The table below gives the surface energy, work function and mean nearest-neighbour distance of 7 films with (110) faces, which I calculated with r2SCAN in VASP.

\begin{tabular}{lrrrrr}
\hline
crystal & crystal structure & film & surface energy (J/m²) & work function (eV) & mean nearest-neighbour distance (Å) \\
\hline
Ac(110) & fcc & 5.9 Å & 0.7 & 2.6 & 3.879 \\
SrSi2(110) & I4\_1/amd & 10.9 Å & 0.7 & 3.3 & 2.602 \\
AlNiCu(110) & I4mm & 8.2 Å & 1.6 & 4.9 & 2.414 \\
NbFeSb(110) & half-Heusler & 6.2 Å & 2.1 & 4.1 & 2.475 \\
AuSn(110) & CsCl type & 7.4 Å & 0.4 & 4.5 & 2.992 \\
TiTaRu2(110) & P4/mmm & 6.5 Å & 2.5 & 4.6 & 2.643 \\
Ra(110) & bcc & 10.7 Å & 0.3 & 2.3 & 4.496 \\
\hline
\end{tabular}

Where the mean nearest-neighbour distance is larger, the work function tends to be smaller. AuSn(110) goes against this. Its mean nearest-neighbour distance is larger than that of SrSi2(110) (2.992 Å against 2.602 Å), yet its work function is larger (4.5 eV against 3.3 eV).